### Density, density of states near the Fermi level and mean nearest-neighbour distance for crystals that contain palladium

Using PBEsol as implemented in VASP 6.6.1, the density, density of states near the Fermi level and mean nearest-neighbour distance were calculated for 17 crystals that contain palladium. The results are shown below. The mean atomic mass in the table is simply derived from the formula of each crystal.

| crystal | structure | density (g/cm³) | DOS within 0.2 eV of the Fermi level (states/eV per atom) | mean nearest-neighbour distance (Å) | mean atomic mass (u) |
|---|---|---|---|---|---|
| PdPb2 | I4/mcm | 12.6 | 0.489 | 2.941 | 173.61 |
| AgAuPd2Sn2 | P3m1 | 11.9 | 0.333 | 2.783 | 125.85 |
| AuPd3 | Cmmm | 14.2 | 1.490 | 2.775 | 129.06 |
| Eu2AlPd2 | Fdd2 | 8.2 | 1.903 | 2.741 | 108.75 |
| MnPd2As | Heusler | 9.6 | 0.382 | 2.678 | 85.67 |
| InCu4Pd | F-43m | 9.9 | 0.325 | 2.554 | 79.24 |
| PdPtGe | Amm2 | 13.8 | 0.241 | 2.503 | 124.71 |
| InPd2P | Pmn2_1 | 9.1 | 0.273 | 2.499 | 89.66 |
| Pd2SiGe | P2_1 | 8.7 | 0.300 | 2.480 | 78.39 |
| Pd3Si2 | P-6m2 | 8.2 | 0.469 | 2.479 | 75.09 |
| CoNiPd2Ge2 | P-6m2 | 10.2 | 0.585 | 2.463 | 79.29 |
| Pd2PtRuGe4 | Pm | 10.6 | 0.349 | 2.462 | 99.94 |
| Mn2Co2Ni3Pd | Pmm2 | 9.4 | 1.261 | 2.456 | 63.78 |
| PdPtSiGe | P2_1/m | 10.8 | 0.279 | 2.447 | 100.55 |
| Ni7Pd | P2/m | 9.8 | 1.651 | 2.445 | 64.66 |
| CoPdPt2Si2Ge2 | Pm | 10.8 | 0.294 | 2.385 | 94.62 |
| NiPdRuSi6 | Imm2 | 5.6 | 0.233 | 2.363 | 48.30 |

Looking down the mean nearest-neighbour distance column, the largest value belongs to PdPb2 (2.941 Å) and the smallest to NiPdRuSi6 (2.363 Å). Crystals with a higher mean atomic mass mostly have a larger mean nearest-neighbour distance as well. Check PdPtSiGe and InCu4Pd for yourself. PdPtSiGe has the higher mean atomic mass (100.55 u, against 79.24 u for InCu4Pd), yet its mean nearest-neighbour distance (2.447 Å) is smaller than that of InCu4Pd (2.554 Å). The trend also fails for CoPdPt2Si2Ge2 and Pd3Si2: CoPdPt2Si2Ge2 has the higher mean atomic mass of the two (94.62 u against 75.09 u), but its mean nearest-neighbour distance is smaller, 2.385 Å compared with 2.479 Å for Pd3Si2.